Calculated mean nearest-neighbour distance, density, maximum zone-centre phonon frequency without LO shift and minimum optical phonon frequency of crystals of four elements

Values of mean nearest-neighbour distance, density, maximum zone-centre phonon frequency without LO shift and minimum optical phonon frequency were computed with MACE-MPA-0+D3(BJ) in MACE 0.3.16 for 16 crystals of four elements. They are listed below.

| crystal | structure | mean nearest-neighbour distance (Å) | density (g/cm³) | max. phonon at Γ, no LO shift (cm⁻¹) | min. optical phonon at Γ (cm⁻¹) |
|---|---|---|---|---|---|
| HfSnSe2S2 | P2/m | 2.60 | 6.06 | 289.9 | 55.9 |
| AlInSbAs | Pmm2 | 2.57 | 4.95 | 316.1 | 54.0 |
| ZrPtSe2S2 | Pm | 2.48 | 6.48 | 347.6 | 80.6 |
| Al2In2Bi3P | Pmm2 | 2.61 | 6.28 | 375.4 | 32.5 |
| La2YScO6 | P3m1 | 2.29 | 5.96 | 586.7 | 45.8 |
| ZnCdSnO4 | Pmma | 2.05 | 6.53 | 652.2 | 46.5 |
| TiZn2GeO6 | R3 | 1.91 | 5.60 | 678.0 | 131.8 |
| Ba2ZrPbO6 | P4/mmm | 2.29 | 7.11 | 697.5 | −64.6 |
| LiHf2BiO6 | C2/m | 2.03 | 7.28 | 703.3 | −36.2 |
| Zr2HfSnO8 | C222 | 2.08 | 5.84 | 721.4 | 98.9 |
| HfGeSn2O8 | P2/m | 2.01 | 7.28 | 752.2 | 92.8 |
| Sr2HfSnO6 | I4/m | 2.17 | 6.98 | 764.9 | −74.3 |
| Li2AlGaO4 | Pc | 1.85 | 3.43 | 770.7 | 151.0 |
| TiSnPb2O6 | Fm-3m | 2.15 | 8.63 | 772.1 | −147.3 |
| Sc2TaNbO8 | I-4 | 1.95 | 6.18 | 776.9 | 23.4 |
| Mg4HfSiO8 | F-43m | 1.88 | 4.85 | 807.0 | 145.1 |

There is a tendency for the density to be lower in crystals whose minimum optical phonon frequency is higher. HfGeSn2O8 has a higher minimum optical phonon frequency than Sc2TaNbO8 (92.8 cm⁻¹ against 23.4 cm⁻¹), but its density is higher (7.28 g/cm³ against 6.18 g/cm³). The density is highest for TiSnPb2O6 (8.63 g/cm³) and lowest for Li2AlGaO4 (3.43 g/cm³). Averaged over the 3 crystals that contain aluminium, the density is 4.89 g/cm³, compared with 6.52 g/cm³ for the remaining crystals.

Imaginary phonon frequencies appear in the table with a negative sign. Their presence shows that the structure cannot remain stable in this form.